We calculated the effective electron mass and band gap of 11 crystals that contain nitrogen with PBE in SIESTA. The table gives the values. All structures used here had first been relaxed with PBEsol. No calculation was needed for the mean atomic mass, which followed from the formula.

```
crystal     structure  mean atomic mass (u)  electron mass (mₑ)  band gap (eV)
AlGaIn6N8          Cm                  56.1               0.134            0.5
SiGePbN4           Pm                  52.0               0.221            0.5
YSc2GaN4         Imm2                  38.1               0.236            0.3
Hf3N4           Fd-3m                  84.5               0.251            0.8
Hf3Ge3N4O6       Amm2                  56.6               0.314            1.0
Sc4GaInN6        C2/m                  37.4               0.415            1.0
YSc2In2N5         P-1                  47.8               0.446            1.4
Sc2AlInN4        Pmm2                  36.0               0.537            1.3
InB5N6             Cm                  21.1               0.538            0.7
Si5CN8            I-4                  18.9               0.549            2.2
Ti4SN4O            Cm                  29.6               1.009            1.8
```

The largest band gap in the table was found for Si5CN8 (2.2 eV), the smallest band gap for YSc2GaN4 (0.3 eV). On the whole, the effective electron mass was larger where the band gap was larger, although the tendency was not strict.

Against this tendency, Hf3Ge3N4O6 had a larger band gap than InB5N6 (1.0 eV against 0.7 eV) but an effective electron mass that was smaller (0.314 mₑ against 0.538 mₑ). We compared the 3 crystals that contain gallium with the rest: their mean band gap was 0.6 eV, compared with 1.2 eV for the others.